For 13 crystals of three elements, the band gaps were calculated with GLLB-SC in GPAW. The results are given in the following table. The geometries were taken from an earlier relaxation with PBE. Unlike the other columns, the mean atomic mass derives from the chemical formula alone.

| crystal | structure | mean atomic mass (u) | band gap (eV) |
|---|---|---|---|
| Si3GeO8 | P-4m2 | 23.74 | 8.2 |
| ScGaO3 | R3c | 32.54 | 6.0 |
| CaPdF6 | R-3 | 32.56 | 3.7 |
| Ge2SiN4 | P2_1/m | 32.77 | 4.3 |
| SnSiO4 | I4_1/a | 35.13 | 3.9 |
| Na2PtO6 | R-3 | 37.45 | 2.0 |
| ScInN2 | Pna2_1 | 46.95 | 3.5 |
| Zn2SeS | Ima2 | 60.45 | 2.6 |
| HfWO5 | I4mm | 63.19 | 3.4 |
| CsCu2Br3 | Cmcm | 83.29 | 4.2 |
| CsPbCl3 | I4/mcm | 89.29 | 4.1 |
| MgHgSe2 | R3m | 95.71 | 0.9 |
| Hg2As3I | C2/c | 125.47 | 1.2 |

The largest band gap in the table belongs to Si3GeO8 (8.2 eV). The smallest belongs to MgHgSe2 (0.9 eV). The band gap tends to decrease as the mean atomic mass increases. Crystals whose mean atomic mass is higher mostly show a smaller band gap. This does not hold for CsPbCl3 and Na2PtO6. The mean atomic mass is 89.29 u for CsPbCl3 and 37.45 u for Na2PtO6, whereas the band gap is 4.1 eV for CsPbCl3 and 2.0 eV for Na2PtO6, so that the band gap of CsPbCl3 is larger. A second exception is given by CsCu2Br3 and CaPdF6. Of the two, the higher mean atomic mass belongs to CsCu2Br3 (83.29 u, against 32.56 u for CaPdF6), while its band gap of 4.2 eV is nonetheless larger than the 3.7 eV of CaPdF6. Averaged over the 3 crystals that contain silicon, the band gap is 5.5 eV. For the others, the average is 3.2 eV.